Ionisation energy and surface energy across films that contain oxygen

We collect here the ionisation energy and surface energy of 6 films that contain oxygen. PBEsol calculations in the unnamed code provide every value.

\begin{tabular}{lrrrr}
\hline
crystal & crystal structure & film & ionisation energy (eV) & surface energy (J/m²) \\
\hline
LaBiTeO2(100) & I4mm & 6.1 Å & 4.48 & 0.949 \\
MgZn3O4(010) & Cm & 8.1 Å & 5.86 & 1.147 \\
TiO2(101) & P4\_2/mnm & 9.9 Å & 6.75 & 1.107 \\
HfO2(100) & Pca2\_1 & 10.5 Å & 7.16 & 1.544 \\
BeO(101) & P4\_2/mnm & 9.3 Å & 7.25 & 1.776 \\
GeO2(101) & P4\_12\_12 & 4.1 Å & 8.35 & 0.335 \\
\hline
\end{tabular}

LaBiTeO2(100) has the lowest ionisation energy of the set and GeO2(101) the highest, with 4.48 eV and 8.35 eV. Across the table, the ionisation energy and the surface energy appear unrelated.